The defect formation energy, outward shift of the neighbours and maximum shift of a host atom in this table came from PBEsol calculations run in Quantum ESPRESSO, one for each of the 15 oxygen vacancies.

| crystal | crystal structure | defect | defect formation energy (eV) | mean outward shift of neighbours (Å) | max. shift of a host atom (Å) |
|---|---|---|---|---|---|
| LaAlO3 | Imma | O vacancy (site 2 of 2), cell of 39 atoms | 6.3 | 0.00 | 0.05 |
| Ba2TiNbO6 | P4/mmm | O vacancy (next to 1 Nb and 1 Ti), cell of 29 atoms | 6.2 | 0.06 | 0.07 |
| HfO2 | P4_2/nmc | O vacancy, +3% biaxial strain in the (001) plane, cell of 23 atoms | 6.3 | −0.04 | 0.08 |
| ZrO2 | P2_1/c | O vacancy (3-fold site), cell of 23 atoms | 6.3 | 0.00 | 0.08 |
| YNbO4 | C2/c | O vacancy (4-fold site), cell of 23 atoms | 5.8 | 0.01 | 0.09 |
| MgZn4O5 | R-3m | O vacancy (site 1 of 3), cell of 39 atoms | 5.2 | −0.03 | 0.13 |
| Na2AlCoO4 | C2/m | O vacancy (next to 2 Al and 1 Co), cell of 31 atoms | 5.2 | 0.02 | 0.15 |
| MgZnO2 | R-3m | O vacancy, −3% biaxial strain in the (0001) plane, cell of 27 atoms | 5.1 | −0.08 | 0.23 |
| Y2VGaO7 | Cm | O vacancy (site 1 of 5), cell of 32 atoms | 5.5 | 0.00 | 0.27 |
| GeO2 | P3_221 | O vacancy, cell of 26 atoms | 0.7 | −0.26 | 0.34 |
| SrTiSeO2 | P4mm | O vacancy, cell of 29 atoms | 5.0 | 0.34 | 0.34 |
| VO2 | P4_2/mnm | O vacancy, cell of 23 atoms | 0.2 | 0.33 | 0.39 |
| Zn5CdO6 | R3 | O vacancy (site 2 of 4), cell of 23 atoms | 3.2 | −0.19 | 0.45 |
| In2MoO6 | P-31m | O vacancy, cell of 26 atoms | 3.0 | −0.25 | 0.63 |
| NaHO | Pbcm | O vacancy, cell of 23 atoms | 3.8 | −1.11 | 1.12 |

There was a rough trend the other way round: a higher defect formation energy tended to come with a smaller maximum shift of a host atom. Take the O vacancy in NaHO and the O vacancy in GeO2. The O vacancy in NaHO had a higher defect formation energy (3.8 eV vs. 0.7 eV) but a larger maximum shift of a host atom (1.12 Å vs. 0.34 Å), which went against the trend.

The defect energies were for neutral defects, with atoms exchanged with the pure elements.